## Calculated defect formation energy and density of states near the Fermi level for point defects in crystals that contain indium

The table below contains 16 point defects in crystals that contain indium. For each of them it gives the defect formation energy and density of states near the Fermi level, which were calculated with r2SCAN using VASP.

| crystal | crystal structure | defect | defect formation energy (eV) | DOS within 0.4 eV of the Fermi level (states/eV per atom) |
|---|---|---|---|---|
| InAuO2 | R-3m | Au-on-In antisite, cell of 28 atoms | 5.61 | 0.3 |
| Nb15In | Pm-3m | Nb vacancy (site 4 of 4), cell of 31 atoms | 2.76 | 1.1 |
| Sc6In2O | Fm-3m | In interstitial, cell of 37 atoms | 2.75 | 1.0 |
| In5As4N | R3m | As vacancy (site 4 of 4), cell of 29 atoms | 2.38 | 0.1 |
| Ac3In | P6_3/mmc | In vacancy, cell of 23 atoms | 2.02 | 1.2 |
| GaInP2 | R-3m | In vacancy, cell of 27 atoms | 2.02 | 0.5 |
| In7Sb2As5 | Immm | In vacancy (site 3 of 4), cell of 27 atoms | 1.71 | 0.6 |
| In4AgSbSe8 | R3m | Sb-on-In antisite (4-fold site), cell of 28 atoms | 1.45 | 0.0 |
| AlInSbN | R3m | In vacancy, cell of 27 atoms | 1.24 | 0.2 |
| Li2InAg | F-43m | Li vacancy (next to 4 In and 4 Li), cell of 31 atoms | 0.99 | 0.3 |
| In | R-3m | H interstitial, cell of 28 atoms | 0.87 | 0.4 |
| AlInIr6 | P4/mmm | Ir-on-Al antisite, cell of 32 atoms | 0.83 | 0.8 |
| RbIn2Au4 | I4/mcm | Au-on-In antisite, cell of 28 atoms | 0.65 | 0.3 |
| Mg3ZnIn2 | P-62m | In vacancy, cell of 35 atoms | 0.61 | 0.4 |
| GaInTe2 | P4/mmm | In vacancy, cell of 31 atoms | 0.52 | 0.4 |
| YIn5Co | P4/mmm | Co vacancy, cell of 27 atoms | 0.40 | 0.4 |

Knowing the defect formation energy of a crystal in this set does not tell you much about its density of states near the Fermi level. The density of states near the Fermi level ranges from 0.0 states/eV per atom for the Sb-on-In antisite in In4AgSbSe8 to 1.2 states/eV per atom for the In vacancy in Ac3In. For all defects, the charge is zero and the energy is based on exchanging atoms with the pure elements.